Mean nearest-neighbour distances across crystals of space group C2/m

Table entries give the mean nearest-neighbour distances for 12 crystals of space group C2/m. These values come from PET-OMAD-S calculations carried out in UPET. The mean atomic mass is determined by the formula and does not depend on the calculations.

| crystal | mean nearest-neighbour distance (Å) | mean atomic mass (u) |
|---|---|---|
| Pd2Pt3 | 2.733 | 159.6 |
| TiMo7 | 2.694 | 89.9 |
| Ni3Sn2Sb2 | 2.570 | 93.9 |
| Ni3Sn4 | 2.566 | 93.0 |
| Hf5NbC6 | 2.274 | 88.1 |
| Y2O3 | 2.221 | 45.2 |
| Sc2GaN3 | 2.155 | 33.6 |
| In2Ag3BiO6 | 2.105 | 71.5 |
| K2WO4 | 2.036 | 46.6 |
| CaHfH6 | 1.989 | 28.1 |
| Li2VO2F | 1.982 | 19.3 |
| YTaO4 | 1.970 | 55.6 |

In general, the mean atomic mass rises with the mean nearest-neighbour distance, though not in every case. The tendency does not hold for Sc2GaN3 and YTaO4: Sc2GaN3 has the larger mean nearest-neighbour distance, 2.155 Å against 1.970 Å, but a lower mean atomic mass, 33.6 u against 55.6 u. The mean nearest-neighbour distance ranges from 1.970 Å for YTaO4 to 2.733 Å for Pd2Pt3.